For 14 films with (11-20) faces, the electron affinity and minimum direct gap given here come from r2SCAN calculations run in the unnamed plane-wave code. Structures used here come from an earlier relaxation with PBEsol.

| crystal | crystal structure | film | electron affinity (eV) | minimum direct gap (eV) |
|---|---|---|---|---|
| Ge3Sn(11-20) | P3m1 | 4.2 Å, H-capped | 2.69 | 3.14 |
| YScInN3(11-20) | P3m1 | 5.0 Å | 2.90 | 0.74 |
| NaCoO2(11-20) | R-3m | 5.8 Å | 3.05 | 0.56 |
| Pb3TeSeS(11-20) | P3m1 | 4.3 Å | 3.15 | 1.88 |
| ZnS(11-20) | P6_3mc | 5.7 Å | 3.17 | 3.24 |
| Mg3ZnO4(11-20) | R-3m | 4.5 Å | 3.26 | 1.18 |
| ScZnInO4(11-20) | R3m | 6.8 Å | 3.32 | 2.36 |
| Zn2CdHgS4(11-20) | P3m1 | 3.9 Å | 3.56 | 2.77 |
| In2TlP3(11-20) | P3m1 | 4.2 Å | 3.63 | 1.90 |
| GaInSb2(11-20) | P3m1 | 8.9 Å | 3.81 | 1.43 |
| In2SbAs(11-20) | R3m | 11.2 Å | 4.01 | 0.88 |
| Si2GeC(11-20) | R3m | 3.4 Å | 4.21 | 0.89 |
| Ga2AsN(11-20) | R3m | 5.4 Å | 4.51 | 0.86 |
| Si9C(11-20) | R3m | 3.7 Å | 4.58 | 0.84 |

The minimum direct gaps span 0.56 eV (NaCoO2(11-20)) to 3.24 eV (ZnS(11-20)). Sorting by electron affinity does not bring the minimum direct gaps into any clear order. A close electron affinity, 3.26 eV against 3.32 eV, does not give Mg3ZnO4(11-20) and ScZnInO4(11-20) a close minimum direct gap, which is 1.18 eV against 2.36 eV.